### Volume per atom, effective electron mass and minimum optical phonon frequency of crystals of space group R3m

Below are volume per atom, effective electron mass and minimum optical phonon frequency for 9 crystals of space group R3m. All numbers come from PBEsol calculations run in the unnamed code.

| crystal | volume per atom (Å³) | electron mass (mₑ) | min. optical phonon at Γ (cm⁻¹) |
|---|---|---|---|
| Al5Sb4As | 27.88 | 0.111 | 37.5 |
| KNbO3 | 12.84 | 0.668 | 176.7 |
| BaSrHf2O6 | 14.12 | 0.470 | -136.2 |
| TiSnPb2O6 | 12.96 | 0.844 | -97.8 |
| RbLiTaNbO6 | 12.82 | 0.795 | 72.4 |
| BaSrTi2O6 | 12.25 | 0.758 | 82.2 |
| CsLiTaNbO6 | 13.40 | 1.033 | 115.3 |
| MgGaInS4 | 21.39 | 0.204 | 51.7 |
| SnC | 15.93 | 0.086 | 65.0 |

The effective electron mass ranges from 0.086 mₑ for SnC to 1.033 mₑ for CsLiTaNbO6. A larger effective electron mass tends to come with a smaller volume per atom in this set. Compare CsLiTaNbO6 with BaSrTi2O6. The effective electron mass of CsLiTaNbO6 is 1.033 mₑ, that of BaSrTi2O6 0.758 mₑ, and yet the volume per atom of CsLiTaNbO6 (13.40 Å³) is larger than that of BaSrTi2O6 (12.25 Å³). Averaged over the 6 crystals that contain oxygen, the effective electron mass is 0.761 mₑ, against 0.134 mₑ for the rest. Phonon table: frequencies listed as negative are imaginary. An imaginary frequency shows that this form of the structure is not stable.